**Values of Debye temperature, estimated Vickers hardness, Poisson's ratio and volume per atom for crystals that contain antimony**

This table gives calculated Debye temperature, estimated Vickers hardness, Poisson's ratio and volume per atom for 16 crystals that contain antimony. The calculations used PET-OMat-S and were run in UPET 0.3.1.

```
crystal	structure	elastic Debye temperature (K)	estimated Vickers hardness (GPa)	Poisson's ratio	volume per atom (Å³)
In5Sb3As2	I-4m2	200	3.1	0.2898	33.694
In8Sb3As5	Pmm2	209	3.2	0.2864	32.180
Ga2InSb3	P6_3mc	214	3.4	0.2630	32.237
GaIn2Sb2P	Imm2	229	3.7	0.2706	30.659
In5Sb2AsP2	Cm	232	3.7	0.2708	30.857
In4SbPN2	Cm	235	3.5	0.3320	22.854
Al3GaInSb5	Pm	243	3.8	0.2611	31.392
AlIn2SbAs2	Cm	245	3.9	0.2740	29.497
Ga5Sb2As2P	R3m	289	5.0	0.2436	25.663
Al6Sb5P	Pm	298	4.5	0.2618	28.459
Al2InB3Sb5As	P1	304	5.4	0.2527	23.921
AlGa2SbAs2	Cm	305	5.3	0.2392	25.690
Al2Ga4Sb3P3	Pm	315	5.1	0.2520	25.267
AlB3Sb4	Amm2	356	7.2	0.2370	21.340
AlBSbAs	Pmm2	360	6.3	0.2657	21.281
Al2GaSbP2	Cm	381	6.0	0.2508	23.586
```

Among these crystals, In4SbPN2 shows the highest Poisson's ratio (0.3320), while AlB3Sb4 shows the lowest (0.2370). A higher Poisson's ratio tends to go with a lower estimated Vickers hardness, although the relation is not strict.

The tendency does not hold for AlBSbAs and Ga5Sb2As2P: AlBSbAs has the higher Poisson's ratio of the two, 0.2657 against 0.2436, but its estimated Vickers hardness, 6.3 GPa, is higher than that of Ga5Sb2As2P, 5.0 GPa. For the 9 crystals that contain indium, the mean Poisson's ratio comes to 0.2778, whereas the other crystals average 0.2500. A similar Poisson's ratio, 0.2392 for AlGa2SbAs2 and 0.2370 for AlB3Sb4, does not imply a similar estimated Vickers hardness here, since the values are 5.3 GPa and 7.2 GPa.